The maximum gap near the Fermi level and maximum shift of a host atom of 13 point defects in crystals that contain germanium are shown below. They were computed with GPAW at the PBEsol level.

```json
[
  {"crystal": "HfSi4GeN8", "crystal structure": "I-4", "defect": "Ge-on-Si antisite, cell of 28 atoms", "max. gap near the Fermi level (eV)": 2.255, "max. shift of a host atom (Å)": 0.2},
  {"crystal": "Ge2SeS", "crystal structure": "–", "defect": "Ge vacancy (next to 2 S and 1 Se), sheet, cell of 31 atoms", "max. gap near the Fermi level (eV)": 0.973, "max. shift of a host atom (Å)": 0.3},
  {"crystal": "GeC", "crystal structure": "–", "defect": "Ge vacancy, sheet, cell of 31 atoms", "max. gap near the Fermi level (eV)": 0.920, "max. shift of a host atom (Å)": 0.1},
  {"crystal": "GeSb2Te2Se2", "crystal structure": "–", "defect": "Sb vacancy (next to 6 Te), sheet, cell of 27 atoms", "max. gap near the Fermi level (eV)": 0.672, "max. shift of a host atom (Å)": 0.5},
  {"crystal": "GeAsSe", "crystal structure": "–", "defect": "Ge vacancy (site 1 of 2), sheet, cell of 23 atoms", "max. gap near the Fermi level (eV)": 0.628, "max. shift of a host atom (Å)": 0.9},
  {"crystal": "GeBiSbTe4", "crystal structure": "–", "defect": "Te vacancy (next to 3 Ge), sheet, cell of 27 atoms", "max. gap near the Fermi level (eV)": 0.582, "max. shift of a host atom (Å)": 0.2},
  {"crystal": "Si9Ge", "crystal structure": "I-4", "defect": "Si-on-Ge antisite, cell of 40 atoms", "max. gap near the Fermi level (eV)": 0.470, "max. shift of a host atom (Å)": 0.0},
  {"crystal": "Ge3Te2S", "crystal structure": "Cm", "defect": "Te vacancy (site 2 of 2), cell of 23 atoms", "max. gap near the Fermi level (eV)": 0.382, "max. shift of a host atom (Å)": 0.8},
  {"crystal": "Si7Ge", "crystal structure": "Pm", "defect": "H interstitial, cell of 33 atoms", "max. gap near the Fermi level (eV)": 0.297, "max. shift of a host atom (Å)": 0.5},
  {"crystal": "GeTe", "crystal structure": "R3m", "defect": "Te vacancy, cell of 31 atoms", "max. gap near the Fermi level (eV)": 0.238, "max. shift of a host atom (Å)": 0.7},
  {"crystal": "SiGe3", "crystal structure": "R-3m", "defect": "Li interstitial, cell of 33 atoms", "max. gap near the Fermi level (eV)": 0.225, "max. shift of a host atom (Å)": 0.1},
  {"crystal": "SiGe", "crystal structure": "zinc blende", "defect": "Ge interstitial, cell of 55 atoms", "max. gap near the Fermi level (eV)": 0.223, "max. shift of a host atom (Å)": 1.5},
  {"crystal": "Si3Ge4Sn", "crystal structure": "P-43m", "defect": "Si-on-Ge antisite, cell of 32 atoms", "max. gap near the Fermi level (eV)": 0.219, "max. shift of a host atom (Å)": 0.0}
]
```

In this table, the maximum gap near the Fermi level and the maximum shift of a host atom show no clear relation. The maximum gap near the Fermi level of the Ge-on-Si antisite in HfSi4GeN8 is 2.255 eV. This is the largest value in the table. The maximum gap near the Fermi level of the Si-on-Ge antisite in Si3Ge4Sn is the smallest, at 0.219 eV. The Li interstitial in SiGe3 and the Ge interstitial in SiGe show how the maximum shift of a host atom can differ at a similar maximum gap near the Fermi level. The maximum gap near the Fermi level is 0.225 eV and 0.223 eV. The maximum shift of a host atom is 0.1 Å and 1.5 Å.